# Crystals of space group P3m1 compared by volume per atom, minimum direct gap and formation energy

This table gathers the volume per atom, minimum direct gap and formation energy of 10 crystals of space group P3m1, all computed at the SCAN level with GPAW 26.7.0.

```
crystal     volume per atom (Å³)  minimum direct gap (eV)  formation energy (eV/atom)
GaBP2                       15.9                    1.321                     -0.1683
Zn2Be2SeS3                  17.7                    2.793                     -0.9987
AlGa2AsP2                   21.3                    1.874                     -0.5028
ScCuS2                      18.0                    1.786                     -1.5301
ScBN2                       10.1                    2.484                     -0.8437
Cd2TeSe                     31.5                    0.565                     -0.5717
AlBN2                        8.2                    5.641                     -1.1019
Ca2Zn2SeS3                  25.6                    2.025                     -1.4373
Al2SbAs                     25.9                    0.737                     -0.3651
CuAsS2                      18.1                    1.008                     -0.1968
```

Crystals with a larger volume per atom tend, on the whole, to have a smaller minimum direct gap. One departure from the rule concerns Ca2Zn2SeS3 and GaBP2. Although Ca2Zn2SeS3 has the larger volume per atom (25.6 Å³, compared with 15.9 Å³), its minimum direct gap of 2.025 eV is larger than the 1.321 eV of GaBP2. For the 3 members of the table that contain boron, the mean minimum direct gap comes to 3.149 eV. The other crystals reach a mean of 1.541 eV.